**Computed distance to the site's neighbours, maximum gap near the Fermi level and change in volume per atom for point defects in crystals that contain carbon**

Here I report calculated distance to the site's neighbours, maximum gap near the Fermi level and change in volume per atom for 7 point defects in crystals that contain carbon. All values come from PBE calculations carried out in Quantum ESPRESSO 7.5.

| crystal | crystal structure | defect | mean distance to neighbours (Å) | max. gap near the Fermi level (eV) | change in volume (%) |
|---|---|---|---|---|---|
| NiCO3 | R-3c | 16.7% N | 1.312 | 1.728 | -2.81 |
| KSrCO3F | Amm2 | Y-doped, +2% biaxial strain in the (11-20) plane, cell of 28 atoms | 2.434 | 4.020 | -1.27 |
| SiC | P3m1 | 20% N | 1.879 | 1.182 | -1.06 |
| ZrSi5C6 | R3 | 4.17% N | 2.038 | 1.054 | -0.33 |
| Al2CS | R3m | Cl-doped, cell of 28 atoms | 2.555 | 0.836 | 0.50 |
| Si5SnC6 | P3m1 | 5.56% P | 2.224 | 0.883 | 3.25 |
| BC2N | P222_1 | 25% S | 1.795 | 0.253 | 12.64 |

- Of all entries, Y-doped KSrCO3F has the largest maximum gap near the Fermi level (4.020 eV) and BC2N with 25% S the smallest (0.253 eV).
- Crystals with a larger maximum gap near the Fermi level tend to have a smaller change in volume per atom.
- Compare Y-doped KSrCO3F and NiCO3 with 16.7% N. The maximum gap near the Fermi level of Y-doped KSrCO3F is larger (4.020 eV against 1.728 eV), but its change in volume per atom is larger (-1.27 % against -2.81 %), contrary to the tendency.